Density, band gap and volume per atom of crystals that contain lead: calculated values

For 15 crystals that contain lead, the density, band gap and volume per atom given here were obtained from calculations with r2SCAN, performed in VASP. Of the quantities listed, the mean atomic mass alone is taken from the formula and not from the calculations.

```
crystal        structure  mean atomic mass (u)  density (g/cm³)  band gap (eV)  volume per atom (Å³)
NaPb           CsCl type                115.09             7.02            0.0                 27.22
Cd2Pb2TeSeS2        Amm2                113.74             5.96            1.0                 31.70
ZnPbSe2             P4mm                107.63             6.72            0.0                 26.61
Ga5GePb2            P3m1                104.46             6.92            0.0                 25.05
PbSnS2              Pmmm                 97.51             6.32            0.0                 25.63
SrPbO2            P4/mmm                 81.70             7.77            0.5                 17.46
PbO2            P4_2/mnm                 79.73             9.33            0.0                 14.19
Ag2GePbS4           Ama2                 77.98             5.69            1.7                 22.77
Hf2TiSnPb4O12       I4mm                 77.22             9.37            2.9                 13.69
Ag5SnPbO6           P312                 73.94             8.33            0.0                 14.75
ZrRuPb2O6         P4/mmm                 70.27             8.67            0.0                 13.46
Sn3PbO8             Immm                 57.61             7.58            0.8                 12.61
BaTi2PbO6           I4mm                 53.63             6.86            2.3                 12.97
Si7Pb               Amm2                 50.47             3.79            0.0                 22.13
CaZrTiPbO6           I-4                 48.24             6.32            2.9                 12.68
```

Crystals with a larger volume per atom generally have a higher mean atomic mass as well, although the relation is not strict. One deviation concerns Si7Pb and Hf2TiSnPb4O12. The volume per atom is larger for Si7Pb, at 22.13 Å³ against 13.69 Å³, but the mean atomic mass of Si7Pb, 50.47 u, is lower than that of Hf2TiSnPb4O12, 77.22 u.